The elastic constant C33 and elastic constant C44 of 7 crystals that contain magnesium were calculated with GPAW at the PBEsol level and are collected in the table.

```
crystal     structure  C33 (GPa)  C44 (GPa)
MgAs2O6       P-42_1m        373       85.9
MgH2           rutile        133       36.6
Mg3Bi2          P-3m1         69       14.2
MgHgPb2As4        I-4         64       24.6
Mg3As2          P-3m1         94       27.5
BaMg2Sb2        P-3m1         69       29.6
BaMgC2O6         R-3m         86       18.4
```

At the top end, MgAs2O6 reaches an elastic constant C33 of 373 GPa, and at the bottom end MgHgPb2As4 has 64 GPa. The elastic constant C44 generally follows the elastic constant C33: where one is higher, the other is usually higher. The tendency does not hold for Mg3Bi2 against MgHgPb2As4: the elastic constant C33 is higher for Mg3Bi2 (69 GPa against 64 GPa), whereas its elastic constant C44 is lower (14.2 GPa against 24.6 GPa).